## Density and Drude plasma energy of elemental crystals

This table reports calculated density and Drude plasma energy for 8 elemental crystals. The calculations used PBEsol in GPAW 26.7.0.

| crystal | density (g/cm³) | Drude plasma energy (eV) |
|---|---|---|
| Zr (fcc) | 6.8 | 6.9 |
| Pt (fcc) | 21.5 | 8.8 |
| Fe (bcc) | 8.4 | 6.9 |
| Ti (fcc) | 4.8 | 6.0 |
| Re (hcp) | 21.2 | 7.7 |
| Y (hcp) | 4.7 | 4.2 |
| Co (bcc) | 9.2 | 7.9 |
| Na (C2/m) | 1.1 | 6.0 |

- Crystals with a higher density tend to have a higher Drude plasma energy.
- The tendency does not hold for Re relative to Co: with 21.2 g/cm³ against 9.2 g/cm³, Re has the higher density, but its Drude plasma energy of 7.7 eV is lower than that of Co, 7.9 eV.
- The Drude plasma energy of Pt, 8.8 eV, is the highest Drude plasma energy in the set. At the other end lies Y, with 4.2 eV.